This table holds calculated maximum atomic spin moments for 8 crystals with the rock-salt structure. The calculations used r2SCAN and were run in VASP. I took the structures from an earlier relaxation with PBEsol. The mean atomic mass column is derived from the formulas, not from the calculations.

```
crystal  max. spin moment of an atom (μB)  mean atomic mass (u)
CoH                                   1.4                    30
VO                                    2.4                    33
MnS                                   4.3                    43
TbSe                                  5.7                   119
EuS                                   6.5                    92
EuSe                                  6.5                   115
EuTe                                  6.6                   140
GdS                                   6.8                    95
```

The largest maximum atomic spin moment in the table belongs to GdS (6.8 μB), the smallest to CoH (1.4 μB). Where the maximum atomic spin moment is larger, the mean atomic mass is mostly higher too.

An exception to this is GdS. Its maximum atomic spin moment (6.8 μB) is larger than that of TbSe (5.7 μB), yet its mean atomic mass (95 u) is lower than the 119 u of TbSe. EuS and EuTe have nearly the same maximum atomic spin moment (6.5 μB and 6.6 μB) but clearly different values of the mean atomic mass (92 u and 140 u).